# Crystals that contain hafnium: minimum direct gap and effective electron mass

The table lists the minimum direct gap and effective electron mass of 10 crystals that contain hafnium, calculated with PBE in CP2K 2026.2. The structures were not relaxed with the method used here but were obtained earlier with LDA. No calculation is involved in the mean atomic mass, which follows from the composition given by the formula.

<table>
<tr><th>crystal</th><th>structure</th><th>mean atomic mass (u)</th><th>minimum direct gap (eV)</th><th>electron mass (mₑ)</th></tr>
<tr><td>HfWO5</td><td>Pmn2_1</td><td>63.19</td><td>0.8</td><td>0.62</td></tr>
<tr><td>HfTi3O8</td><td>C222</td><td>37.51</td><td>2.3</td><td>0.66</td></tr>
<tr><td>Sr3HfTi2O9</td><td>P-3m1</td><td>45.41</td><td>2.5</td><td>0.58</td></tr>
<tr><td>Sr2HfPbO6</td><td>I4/m</td><td>65.69</td><td>2.8</td><td>0.42</td></tr>
<tr><td>BaHf2PbO6</td><td>P4/mmm</td><td>79.75</td><td>3.8</td><td>0.76</td></tr>
<tr><td>SrCaHf2O6</td><td>Amm2</td><td>58.07</td><td>4.4</td><td>0.78</td></tr>
<tr><td>ZrHf3O8</td><td>P-4m2</td><td>62.89</td><td>4.5</td><td>0.98</td></tr>
<tr><td>CaHfO3</td><td>Pnma</td><td>53.31</td><td>4.8</td><td>0.82</td></tr>
<tr><td>CaHfO2F2</td><td>R3m</td><td>48.09</td><td>5.7</td><td>3.68</td></tr>
<tr><td>Cs2HfF6</td><td>P-3m1</td><td>62.03</td><td>7.9</td><td>1.12</td></tr>
</table>

No crystal in the table exceeds the minimum direct gap of Cs2HfF6, which is 7.9 eV, and none falls below that of HfWO5, which is 0.8 eV. Crystals with a larger effective electron mass tend to have a larger minimum direct gap. HfWO5 and Sr2HfPbO6 run against this tendency. Although the effective electron mass of HfWO5 is larger, 0.62 mₑ as against 0.42 mₑ, its minimum direct gap (0.8 eV) is smaller than that of Sr2HfPbO6 (2.8 eV).